# Calculated band gaps for crystals of space group Imm2

The values in the table are computed ones: the band gaps of 8 crystals of space group Imm2, from r2SCANh runs in VASP 6.6.1. Before these calculations, the structures had already been relaxed with r2SCAN. Unlike the other columns, the mean atomic mass needs no calculation. It follows from the formula.

```
crystal	band gap (eV)	mean atomic mass (u)
Ga2SeS2	1.70	56.51
Al2SeS2	2.23	39.41
Ga3SbAs2	1.03	80.13
Al3SbAs2	1.84	58.76
In2SeS2	1.22	74.55
AlGa4As4P	1.96	63.65
Cd3SeS2	1.89	80.05
AlIn4As4P	1.03	81.69
```

There is a tendency in the table: a larger band gap mostly comes with a lower mean atomic mass. The tendency does not hold for AlGa4As4P and Ga2SeS2. The band gap of AlGa4As4P is larger, 1.96 eV compared with 1.70 eV, but its mean atomic mass, 63.65 u, is higher than that of Ga2SeS2, 56.51 u.